Calculations with EAM in LAMMPS gave the surface energy and mean nearest-neighbour distance of the 15 films with (111) faces in this table.

```
crystal	crystal structure	film	surface energy (J/m²)	mean nearest-neighbour distance (Å)
Fe(111)	bcc	9.8 Å	1.997	2.4519
Co3W(111)	Cu3Au type	4.1 Å	1.794	2.4601
Co(111)	fcc	18.3 Å	1.954	2.5027
Al2Pt(111)	antifluorite	13.6 Å	1.048	2.5349
Pt(111)	fcc	4.5 Å	1.372	2.6074
CoPd3(111)	Cu3Au type	6.7 Å	1.588	2.6481
Nb(111)	bcc	7.5 Å	2.466	2.6539
AgPt3(111)	Cu3Au type	9.1 Å	1.855	2.6741
Pd(111)	fcc	9.1 Å	1.215	2.6910
AuPt3(111)	Cu3Au type	11.6 Å	1.688	2.7191
NiAu3(111)	Cu3Au type	11.5 Å	1.040	2.7221
NiAg3(111)	Cu3Au type	11.3 Å	1.012	2.7485
Au(111)	fcc	14.2 Å	1.196	2.8025
Ti3Ag(111)	Cu3Au type	4.7 Å	1.196	2.8435
Al(111)	fcc	13.8 Å	0.871	2.8600
```

As a tendency, the surface energy is lower where the mean nearest-neighbour distance is larger. AuPt3(111) breaks this tendency: its mean nearest-neighbour distance is larger than that of Al2Pt(111) (2.7191 Å against 2.5349 Å), yet its surface energy is higher (1.688 J/m² against 1.048 J/m²). The mean nearest-neighbour distance ranges from 2.4519 Å for Fe(111) to 2.8600 Å for Al(111). A near-equal mean nearest-neighbour distance (2.7191 Å against 2.7221 Å) does not give AuPt3(111) and NiAu3(111) a similar surface energy. It is 1.688 J/m² for AuPt3(111) and 1.040 J/m² for NiAu3(111).